Calculated density and mean nearest-neighbour distance of 11 crystals of space group R3m (PBE, VASP 6.6.1). The mean atomic mass column comes from the formula alone.

```json
[
  {"crystal": "Sn3Pb4Se2S5", "density (g/cm³)": 6.60, "mean nearest-neighbour distance (Å)": 2.979, "mean atomic mass (u)": 107.37},
  {"crystal": "Cd4TeSeS2", "density (g/cm³)": 5.07, "mean nearest-neighbour distance (Å)": 2.631, "mean atomic mass (u)": 90.04},
  {"crystal": "AlGa3BAs5", "density (g/cm³)": 4.67, "mean nearest-neighbour distance (Å)": 2.379, "mean atomic mass (u)": 62.16},
  {"crystal": "Be3Cd4Te6Se", "density (g/cm³)": 5.35, "mean nearest-neighbour distance (Å)": 2.583, "mean atomic mass (u)": 94.37},
  {"crystal": "Mg7Te5Se2", "density (g/cm³)": 3.56, "mean nearest-neighbour distance (Å)": 2.718, "mean atomic mass (u)": 69.01},
  {"crystal": "Cu3Ag3Sn2", "density (g/cm³)": 9.10, "mean nearest-neighbour distance (Å)": 2.758, "mean atomic mass (u)": 93.96},
  {"crystal": "LiFe3Co3Si4", "density (g/cm³)": 6.03, "mean nearest-neighbour distance (Å)": 2.353, "mean atomic mass (u)": 42.15},
  {"crystal": "Sc3InBN5", "density (g/cm³)": 5.16, "mean nearest-neighbour distance (Å)": 2.175, "mean atomic mass (u)": 33.05},
  {"crystal": "Si5Pb3", "density (g/cm³)": 5.65, "mean nearest-neighbour distance (Å)": 2.511, "mean atomic mass (u)": 95.25},
  {"crystal": "Zn5Hg2SeS6", "density (g/cm³)": 5.29, "mean nearest-neighbour distance (Å)": 2.398, "mean atomic mass (u)": 71.39},
  {"crystal": "AlAuTeS", "density (g/cm³)": 5.86, "mean nearest-neighbour distance (Å)": 2.405, "mean atomic mass (u)": 95.90}
]
```

- Where the mean atomic mass is higher, the mean nearest-neighbour distance is mostly larger as well.
- Compared with Mg7Te5Se2, AlAuTeS has the higher mean atomic mass (95.90 u against 69.01 u), yet its mean nearest-neighbour distance of 2.405 Å is smaller than the 2.718 Å of Mg7Te5Se2.
- The largest mean nearest-neighbour distance belongs to Sn3Pb4Se2S5, at 2.979 Å. The smallest mean nearest-neighbour distance belongs to Sc3InBN5, at 2.175 Å.